# Transverse speed of sound, formation energy and longitudinal speed of sound computed for crystals of space group P-43m

The table below lists the transverse speed of sound, formation energy and longitudinal speed of sound of 10 crystals of space group P-43m, calculated with PET-OMat-S in UPET.

```
crystal,transverse speed of sound (km/s),formation energy (eV/atom),longitudinal speed of sound (km/s)
Cu3AsSe4,1.75,-0.15,4.0
Ti4PdPt3Ge4,2.48,-0.81,5.0
Ti4Pd3PtGe4,2.67,-0.68,5.2
Ti4CoIr3Sb4,2.46,-0.75,4.9
Ti4Ni3PtSi4,3.77,-0.79,6.7
Na3CaYTe4,1.35,-1.03,3.2
Rb4MoSe4,1.38,-0.82,2.5
Na7LiSe4,2.26,-1.08,4.0
Li4Ga4Si3Ge,3.46,-0.18,5.7
Mg3Cu3P4,2.57,-0.19,5.5
```

There is a tendency for the longitudinal speed of sound to increase along with the transverse speed of sound: crystals with a higher transverse speed of sound mostly have a higher longitudinal speed of sound. An exception is Ti4Pd3PtGe4: its transverse speed of sound (2.67 km/s) is higher than that of Mg3Cu3P4 (2.57 km/s), yet its longitudinal speed of sound (5.2 km/s) is lower than that of Mg3Cu3P4 (5.5 km/s).